This page gives calculated density of states near the Fermi level and defect formation energy for 12 ruthenium vacancies. The calculations were done in VASP at the PBEsol level.

```
crystal  crystal structure                                                                 defect  DOS within 0.4 eV of the Fermi level (states/eV per atom)  defect formation energy (eV)
SrRuO3                Cmcm                                           Ru vacancy, cell of 29 atoms                                                       0.70                         2.611
Fe7Ru                Im-3m                                           Ru vacancy, cell of 31 atoms                                                       1.02                         1.928
CuAgRu                I4mm                                           Ru vacancy, cell of 26 atoms                                                       0.80                         0.097
Ru2WN3                P3m1                             Ru vacancy (site 1 of 4), cell of 47 atoms                                                       0.53                         1.417
NbRuO4                Cmmm                                           Ru vacancy, cell of 23 atoms                                                       0.57                         0.842
GaRu                P4/mmm  Ru vacancy, −1.5% biaxial strain in the (001) plane, cell of 31 atoms                                                       0.80                         0.080
Al4CuRu               R-3m                                           Ru vacancy, cell of 23 atoms                                                       0.38                         1.539
HgRu2Si             P4/mmm                                           Ru vacancy, cell of 31 atoms                                                       0.84                         0.683
ZrRu2             P6_3/mmc                             Ru vacancy (site 2 of 2), cell of 35 atoms                                                       1.01                         2.775
Ru3Sb           Cu3Au type                                           Ru vacancy, cell of 31 atoms                                                       1.54                         0.906
ThRu2             I4_1/amd    Ru vacancy, +1% biaxial strain in the (001) plane, cell of 23 atoms                                                       1.12                         1.278
Al3NiRu               I4mm                                           Ru vacancy, cell of 24 atoms                                                       0.36                         2.097
```

Of all crystals in the table, the Ru vacancy in ZrRu2 has the highest defect formation energy (2.775 eV) and the Ru vacancy in GaRu the lowest defect formation energy (0.080 eV). There is no clear pattern linking the density of states near the Fermi level to the defect formation energy in this table. The defects are neutral, and their energies are for atoms exchanged with the pure elements.